# Band gap and longitudinal speed of sound of crystals that contain magnesium

This table covers 11 crystals that contain magnesium. Their band gap and longitudinal speed of sound were calculated with PBEsol using Quantum ESPRESSO. Compared with measurements, band gaps from PBEsol are usually too small.

| crystal | structure | band gap (eV) | longitudinal speed of sound (km/s) |
|---|---|---|---|
| MgSiO3 | C2/m | 4.61 | 8.5 |
| Ca2MgO3 | P-3m1 | 3.96 | 8.2 |
| CaMg3O4 | Pm-3m | 3.52 | 9.0 |
| Sr3MgO4 | Pm-3m | 2.12 | 6.3 |
| Mg4SiPbO8 | F-43m | 1.74 | 6.8 |
| MgSiAs2 | Pna2_1 | 1.34 | 5.2 |
| MgPbS2 | Pmmn | 1.05 | 4.4 |
| Mg2Hg2SeS3 | Fmm2 | 0.86 | 3.8 |
| Mg2HgO3 | I4/mmm | 0.00 | 5.4 |
| MgNi3B | Pm-3m | 0.00 | 6.1 |
| MgPb3Se4 | Pm-3m | 0.00 | 3.6 |

Between MgPb3Se4, at 3.6 km/s, and CaMg3O4, at 9.0 km/s, lie all other longitudinal speeds of sound of the table. In most cases, a crystal whose longitudinal speed of sound is higher also has a larger band gap.

MgNi3B runs against this tendency: its longitudinal speed of sound of 6.1 km/s is higher than that of MgPbS2 (4.4 km/s), yet its band gap, 0.00 eV, is smaller than the 1.05 eV of MgPbS2. Among the 6 crystals that contain oxygen, the longitudinal speed of sound averages 7.4 km/s. The remaining crystals average 4.6 km/s.